This table holds elastic constant C12, Debye temperature, elastic constant C11 and formation energy of 9 crystals that contain scandium. None of it is measured. I calculated everything with PBE in Quantum ESPRESSO.

```
crystal       structure  C12 (GPa)  elastic Debye temperature (K)  C11 (GPa)  formation energy (eV/atom)
ScGa3N4           Pm-3m      137.3                         687.99        304                       -0.41
ScRu          CsCl type       91.7                         356.79        243                       -0.51
ScAuGe     half-Heusler       80.2                         263.26        128                       -0.71
ScAuSn     half-Heusler       68.7                         262.56        133                       -0.77
YScInN3            P3m1      103.0                         552.86        328                       -1.08
Sc2InN3          I4/mmm       68.6                         668.20        374                       -1.14
Sc2AlN3          I4/mmm       53.3                         915.59        421                       -1.57
ScAlCu2O4         P-3m1       85.4                         509.71        228                       -2.14
NaScF4             R-3m       60.0                         433.25        115                       -3.52
```

ScGa3N4 has the highest formation energy in the table, -0.41 eV/atom. NaScF4 has the lowest, -3.52 eV/atom. A higher elastic constant C12 tends to go with a higher formation energy, though not in every case. YScInN3 and ScAuGe go against this. YScInN3 has the higher elastic constant C12 (103.0 GPa against 80.2 GPa), yet its formation energy is lower: -1.08 eV/atom against -0.71 eV/atom.